# Densities of states near the Fermi level across crystals that contain selenium

The densities of states near the Fermi level below were calculated for 9 crystals that contain selenium with LDA, using FLEUR MaX-R8.1. The geometries used here were relaxed with r2SCAN+rVV10 beforehand. Unlike the other columns, the mean atomic mass is taken from the formula.

```
crystal,DOS within 0.2 eV of the Fermi level (states/eV per atom),mean atomic mass (u)
Hf2Te3Se (P3m1),0.27,136
CdPbSe2 (P4mm),0.17,119
PtSe2 (CdI2 type),0.22,118
Cd2TeSe (P4/nmm),0.38,108
PtMoSe4 (C2/m),0.54,101
NbTeSe (P6_3mc),1.02,100
Cd4Se3S (P4/mmm),0.29,90
Ga2TeSe2 (R3m),0.30,85
CuSe (P4/nmm),0.68,71
```

Crystals with a higher mean atomic mass mostly have a lower density of states near the Fermi level. Cd2TeSe and Cd4Se3S are an exception. With 108 u against 90 u, Cd2TeSe has the higher mean atomic mass, yet its density of states near the Fermi level of 0.38 states/eV per atom is higher than the 0.29 states/eV per atom of Cd4Se3S.